Calculated Poisson's ratio, elastic constant C33, lattice parameter a and elastic constant C44 for crystals of space group P3m1 that contain carbon

Below you'll find 13 crystals of space group P3m1 that contain carbon with their Poisson's ratio, elastic constant C33, lattice parameter a and elastic constant C44. These are calculated values. The method was PET-OMAD-S, run in UPET.

```
crystal      Poisson's ratio  C33 (GPa)   a (Å)  C44 (GPa)
HfVWC3                0.2455      478.3  3.1036        210
HfTaWC3               0.2642      464.1  3.1691        213
HfNbWC3               0.2651      447.9  3.1711        201
Si4Ge3Pb2C3           0.2724      211.2  3.6877         41
NbW2CN2               0.2768      664.5  2.8999        162
In2CS                 0.2984      130.8  3.7963         21
TaWC                  0.3093      474.7  3.0659        103
NbSiGeC               0.3199      236.2  3.6759         50
NbWC                  0.3281      425.9  3.0672         73
GePb5C4               0.3464      110.4  3.7844         19
AlWCN                 0.3901      403.6  3.1126         25
Nb2MoCN2              0.3942      359.3  3.0858         39
AlWAsC                0.4213      189.8  3.5550         29
```

Crystals with a higher Poisson's ratio mostly have a lower elastic constant C44. It is a tendency, not a strict rule. TaWC is one case that doesn't fit. Its Poisson's ratio of 0.3093 is higher than the 0.2724 of Si4Ge3Pb2C3. Its elastic constant C44 of 103 GPa is higher than the 41 GPa of Si4Ge3Pb2C3. A further case is NbWC next to In2CS. The Poisson's ratio is 0.3281 for NbWC and 0.2984 for In2CS, which makes it higher for NbWC. The elastic constant C44 of NbWC, at 73 GPa, is still higher than that of In2CS, at 21 GPa. With 0.2724 and 0.2768, Si4Ge3Pb2C3 and NbW2CN2 are close in Poisson's ratio. In elastic constant C44 they are not, at 41 GPa against 162 GPa. In the series HfVWC3 0.2455, HfNbWC3 0.2651, HfTaWC3 0.2642, one element moves down its group. The Poisson's ratio goes up at some steps and down at others.